Below are calculated values of the band gap, effective electron mass and volume per atom for 13 crystals that contain hafnium, obtained with r2SCAN in VASP. Unlike the other columns, the mean atomic mass comes straight from the chemical formula and was not calculated.

```
crystal,band gap (eV),electron mass (mₑ),mean atomic mass (u),volume per atom (Å³)
HfSn3Se4S4 (R-3m),0.408,0.392,81.6,25.3
ZrHf3Se8 (P-42m),0.702,0.500,104.9,23.7
HfGeN2O (Cc),3.901,0.612,59.0,17.0
Zr2HfPb3O9 (P3m1),3.529,0.364,75.1,14.6
BaSrZrHfO6 (P4/mmm),3.892,0.540,59.1,14.4
Ba3HfSn2O9 (P-3m1),3.345,0.316,64.8,14.2
HfGeO3 (R3m),4.034,0.636,59.8,13.9
HfNbO4 (C2/m),0.304,1.456,55.9,13.8
Hf3N4 (Fd-3m),1.309,0.294,84.5,13.1
Zr2HfSiO8 (C222),3.908,0.943,43.1,12.6
Hf3SiO8 (Immm),3.348,0.885,57.6,11.2
HfAl2PbO6 (I-42m),2.780,1.009,53.6,10.3
CaHfAl2O6 (R32),4.534,0.804,36.9,9.8
```

The mean atomic mass tends to run against the effective electron mass, being lower for most crystals whose effective electron mass is larger. ZrHf3Se8 and Ba3HfSn2O9 go against this tendency: with an effective electron mass of 0.500 mₑ, ZrHf3Se8 exceeds Ba3HfSn2O9 (0.316 mₑ) in this respect, yet its mean atomic mass, 104.9 u, is higher than that of Ba3HfSn2O9, 64.8 u. Averaged over the 10 crystals that contain oxygen, the effective electron mass is 0.756 mₑ, whereas the remaining crystals average 0.395 mₑ. The largest effective electron mass in the table belongs to HfNbO4, at 1.456 mₑ, while Hf3N4 has the smallest, at 0.294 mₑ.